# Density, band gap and lattice parameter a of crystals of space group P-43m that contain antimony

Values of density, band gap and lattice parameter a for 8 crystals of space group P-43m that contain antimony follow. They were calculated with LAK in VASP 6.6.1. The formula alone gives the mean atomic mass. It is not a calculated result.

| crystal | density (g/cm³) | mean atomic mass (u) | band gap (eV) | a (Å) |
|---|---|---|---|---|
| Al3SbN4 | 4.3 | 32.3 | 0.000 | 4.641 |
| In4Sb3N | 5.6 | 104.8 | 0.000 | 6.285 |
| Ga4Sb3N | 5.5 | 82.3 | 0.000 | 5.847 |
| AlGa3Sb4 | 4.9 | 90.4 | 0.535 | 6.261 |
| Al3GaSb4 | 4.3 | 79.7 | 0.831 | 6.265 |
| Ti4CoIr3Sb4 | 9.5 | 109.5 | 1.209 | 6.126 |
| Hf4CoIr3Sb4 | 12.3 | 153.0 | 1.458 | 6.288 |
| Zr4CoIr3Sb4 | 9.7 | 124.0 | 1.477 | 6.332 |

The largest lattice parameter a belongs to Zr4CoIr3Sb4, at 6.332 Å. The smallest lattice parameter a belongs to Al3SbN4, at 4.641 Å. Lattice parameter a and mean atomic mass tend to rise together. Al3GaSb4 is an exception: its lattice parameter a is larger than that of Ti4CoIr3Sb4 (6.265 Å against 6.126 Å), yet its mean atomic mass is lower (79.7 u against 109.5 u). The lattice parameter a hardly separates AlGa3Sb4 (6.261 Å) from Hf4CoIr3Sb4 (6.288 Å), while the mean atomic mass does, at 90.4 u and 153.0 u. Calculations of this kind cannot tell whether each crystal can be made, and some of them exist only on paper.